Calculated quantities: mean nearest-neighbour distance and elastic constant C12. Set: 14 crystals that contain carbon. Method: PET-OMat-S. Program: UPET.

```
crystal                mean nearest-neighbour distance (Å)  C12 (GPa)
HfAl2W3C2 (P3m1)                                     2.310        106
ZrTaC (P3m1)                                         2.239         82
HfCrCN (P3m1)                                        2.120        147
In2Ni6C (Fm-3m)                                      2.085        150
Ni3AgC (Pm-3m)                                       2.070        128
Hf5NbCN5 (P3m1)                                      2.259        151
TiWC2 (P3m1)                                         2.060        320
Si3Ge2Sn2C3 (R3m)                                    2.109         57
Si5PbC6 (P31m)                                       1.922         97
Ge4PbC5 (R3m)                                        2.008         59
Mg2Ni4RhRuC2 (I4/mmm)                                2.096        150
Hf4Al2CN (P-3m1)                                     2.432         67
TiVSnC (P3m1)                                        2.142         84
Zr3HfCN3 (R3m)                                       2.283        133
```

The values of elastic constant C12 and mean nearest-neighbour distance in the table are not related in a clear way. The largest mean nearest-neighbour distance in the table belongs to Hf4Al2CN (2.432 Å), the smallest to Si5PbC6 (1.922 Å).